Calculated work function and surface energy of films with (11-20) faces

Here we compare 9 films with (11-20) faces. For each one the table gives the work function and surface energy. The values come from PBEsol calculations in Quantum ESPRESSO.

```
crystal,crystal structure,film,work function (eV),surface energy (J/m²)
AuPt(11-20),WC type,12.5 Å,5.29,1.7
Co2PBr(11-20),P-6m2,8.0 Å,5.26,0.8
CoRh(11-20),WC type,9.2 Å,4.59,2.7
NbWMo(11-20),P3m1,4.5 Å,4.50,3.0
Sb(11-20),R-3m,19.5 Å,4.41,0.5
Al3Ni(11-20),R-3m,8.4 Å,4.23,1.4
BaAu2(11-20),P6/mmm,4.8 Å,3.96,0.8
NaCoO2(11-20),R-3m,5.8 Å,3.39,1.7
La2CCl(11-20),R-3m,7.6 Å,2.44,1.0
```

At the top of the surface energy scale stands NbWMo(11-20), with 3.0 J/m². At the bottom stands Sb(11-20), with 0.5 J/m². In this table the surface energy and the work function show no clear relation.